## Computed transverse speed of sound and shear modulus of selected crystals that contain sulfur

The calculations used PET-OMAD-S as implemented in UPET 0.3.1. They were carried out for 14 crystals that contain sulfur. The table gives the resulting transverse speed of sound and shear modulus.

| crystal | structure | transverse speed of sound (km/s) | shear modulus (GPa) |
|---|---|---|---|
| Ti5Se3S | Cm | 3.055 | 51.0 |
| Al2GaAg3S6 | P31m | 2.515 | 31.0 |
| Ba4S3O | Pm-3m | 2.408 | 26.8 |
| Zn5CdTe3S3 | P3m1 | 2.110 | 23.3 |
| Ga2HgS4 | I-4 | 2.107 | 22.2 |
| LuCuS2 | P3m1 | 1.714 | 19.7 |
| GaInTeS | Pmn2_1 | 1.807 | 18.5 |
| HgSnTeS | Pmm2 | 1.542 | 17.5 |
| Cd10Te8SeS | Pm | 1.577 | 14.3 |
| Mg4TeSe2S | Cm | 2.081 | 13.9 |
| Li2HgSnSe3S | Cm | 1.583 | 12.6 |
| Cd4Te3S | P-43m | 1.482 | 12.4 |
| NaInS2 | I-42d | 1.540 | 7.5 |
| ZrSnS4 | I-4 | 1.369 | 6.2 |

Where the transverse speed of sound is higher, the shear modulus is mostly higher too. Mg4TeSe2S does not fit this pattern when set beside LuCuS2. Its transverse speed of sound is higher, 2.081 km/s against 1.714 km/s. Its shear modulus is lower, 13.9 GPa against 19.7 GPa.

Li2HgSnSe3S and HgSnTeS likewise contradict the tendency. Of the two, Li2HgSnSe3S has the higher transverse speed of sound (1.583 km/s versus 1.542 km/s). The shear modulus of Li2HgSnSe3S (12.6 GPa) is still lower than that of HgSnTeS (17.5 GPa). The transverse speed of sound ranges from 1.369 km/s for ZrSnS4 to 3.055 km/s for Ti5Se3S. Split the table into the 3 crystals that contain tin and the others. The mean transverse speed of sound is 1.498 km/s in the first group. It is 2.036 km/s in the second.